# The band gap and effective hole mass of crystals of three elements

We calculate the band gap and effective hole mass of 9 crystals of three elements with PBE in GPAW, and the following table reports the results. The crystal structures used here come from an earlier relaxation with PBE+D3(BJ). Unlike the other columns, the mean atomic mass requires no calculation, since the formula determines it.

```
crystal           mean atomic mass (u)  band gap (eV)  hole mass (mₑ)
LiH2N (P4_2/ncm)                  5.74            3.5            1.53
BiSeCl (Pnma)                   107.80            1.6            1.05
LiBiO2 (P4mm)                    61.98            1.5            0.71
W4Se7S (Cm)                     110.02            0.8            0.81
PtSnS4 (P2/m)                    73.67            0.7            0.50
PtSnS4 (P-3m1)                   73.67            0.6            1.39
Hf3Se2S4 (Cm)                    91.29            0.6            0.29
ZrPtS4 (P2/m)                    69.09            0.5            0.56
Hf2Se3S (P-3m1)                 104.33            0.3            0.29
```

On the whole, the band gap grows with the effective hole mass, although the trend admits exceptions. PtSnS4 (P-3m1) and LiBiO2 depart from the trend. With an effective hole mass of 1.39 mₑ, PtSnS4 (P-3m1) exceeds LiBiO2 (0.71 mₑ), yet the band gap of PtSnS4 (P-3m1), 0.6 eV, is smaller than that of LiBiO2, 1.5 eV. If we separate the 6 crystals that contain sulfur from the rest, their mean effective hole mass is 0.64 mₑ, against 1.10 mₑ for the remainder. The band gaps from PBE tend to be smaller than those found by measurement.